## Table: shear modulus, refractive index at 589 nm and elastic constant C11 for crystals that contain sulfur

Each row of the table is one of 15 crystals that contain sulfur. The shear modulus, refractive index at 589 nm and elastic constant C11 are given for each. The calculations used PBEsol and were run in VASP 6.6.1.

| crystal | shear modulus (GPa) | refractive index at 589 nm | C11 (GPa) |
|---|---|---|---|
| CuInS2 (P-4m2) | 26 | 2.85 | 124.22 |
| MgPb2SeS2 (I4/mmm) | 21 | 4.78 | 97.87 |
| GaInCu2S4 (I-42m) | 31 | 2.99 | 107.82 |
| ScCuS2 (I-42d) | 11 | 4.03 | 88.10 |
| CaAg2S2 (P-3m1) | 30 | 2.98 | 113.91 |
| ZnS (rock salt) | 50 | 3.49 | 161.21 |
| CdS (rock salt) | 38 | 3.62 | 144.79 |
| CuBS2 (I-42d) | 67 | 3.35 | 191.11 |
| Ga2TeS2 (I4_1md) | 20 | 3.33 | 58.62 |
| TlCuS2 (P-4m2) | 22 | 2.47 | 105.21 |
| AlCuS2 (I-42d) | 36 | 3.02 | 119.69 |
| Al2TeS2 (I4_1md) | 20 | 2.90 | 60.57 |
| ZnS (P6_3mc) | 34 | 2.79 | 128.38 |
| CdHgS2 (P4/mmm) | 29 | 3.66 | 122.09 |
| CuInS2 (I-42d) | 27 | 2.95 | 96.15 |

Which crystal has the highest refractive index at 589 nm? It is MgPb2SeS2, at 4.78. The lowest belongs to TlCuS2, at 2.47. Now compare elastic constant C11 and refractive index at 589 nm. In this table there is no clear relation between them. Compare MgPb2SeS2 and CuInS2 (I-42d). Their elastic constant C11 is nearly the same: 97.87 GPa and 96.15 GPa. Their refractive index at 589 nm is clearly not: 4.78 and 2.95.